The defect formation energy and gap between filled and empty levels shown below for 10 point defects in crystals that contain carbon were calculated with PBEsol, with every run done in Quantum ESPRESSO.

```
crystal    crystal structure                                                                                defect  defect formation energy (eV)  gap between filled and empty levels (eV)
GeSiC2                  P3m1    C vacancy (next to 4 Ge), −1% biaxial strain in the (0001) plane, cell of 31 atoms                          1.76                                      0.00
RbC2N3                  Pbcm                                                      N interstitial, cell of 25 atoms                          2.40                                      0.75
ZrSiC2                   R3m  C vacancy (next to 1 Si), +3.6% biaxial strain in the (0001) plane, cell of 27 atoms                          1.14                                      0.46
SiC                     Amm2      C vacancy (next to 2 C), +3% biaxial strain in the (001) plane, cell of 31 atoms                          1.90                                      0.00
Si5SnC6                 P31m                                             C vacancy (site 3 of 3), cell of 35 atoms                          3.28                                      0.00
Si5GeSnC5                 Cm                            Ge-on-Si antisite (next to 3 C and 1 Ge), cell of 36 atoms                          0.76                                      0.03
SiPbC2                  P3m1                                                     Li interstitial, cell of 37 atoms                          0.68                                      0.00
SiGeSn2C4              P-4m2                                                   Sn-on-Si antisite, cell of 32 atoms                          1.94                                      1.27
Sc3C2F                 P-3m1                                                           C vacancy, cell of 23 atoms                          1.56                                      0.00
HfSiC2                P6_3mc                            Si-on-C antisite (next to 3 Hf and 1 Si), cell of 32 atoms                          4.30                                      0.00
```

The defect formation energy ranges from 0.68 eV for the Li interstitial in SiPbC2 to 4.30 eV for the Si-on-C antisite in HfSiC2. Set against the defect formation energy, the gap between filled and empty levels of these crystals shows no evident trend. Here the defects carry no charge, and the energies refer to atoms taken from or given to the pure elements.